For 7 crystals that contain molybdenum we tabulate the densities of states near the Fermi level. These are computed results, obtained with LDA using GPAW. We take the structures as relaxed with PBE, a separate method from the one behind the tabulated values. The mean atomic mass in the table is not a calculated result. It follows directly from the chemical formula.

```
crystal	mean atomic mass (u)	DOS within 0.2 eV of the Fermi level (states/eV per atom)
W4Mo (C2/m)	166.3	0.51
GaMo6As (Pm-3)	90.0	0.47
Mo5As4 (I4/m)	86.6	0.48
MnMoGe2 (P2_1)	74.0	0.71
NbCo6Mo (P-6m2)	67.8	1.04
TiCo6Mo (P-6m2)	62.2	1.03
CoMoSi (P-62m)	61.0	1.14
```

As a general trend, a crystal with a higher mean atomic mass tends to have a lower density of states near the Fermi level. One case running against this is W4Mo, whose mean atomic mass (166.3 u) exceeds that of GaMo6As (90.0 u) while its density of states near the Fermi level (0.51 states/eV per atom) is higher than that of GaMo6As (0.47 states/eV per atom). The highest density of states near the Fermi level in the table belongs to CoMoSi, at 1.14 states/eV per atom, and the lowest to GaMo6As, at 0.47 states/eV per atom.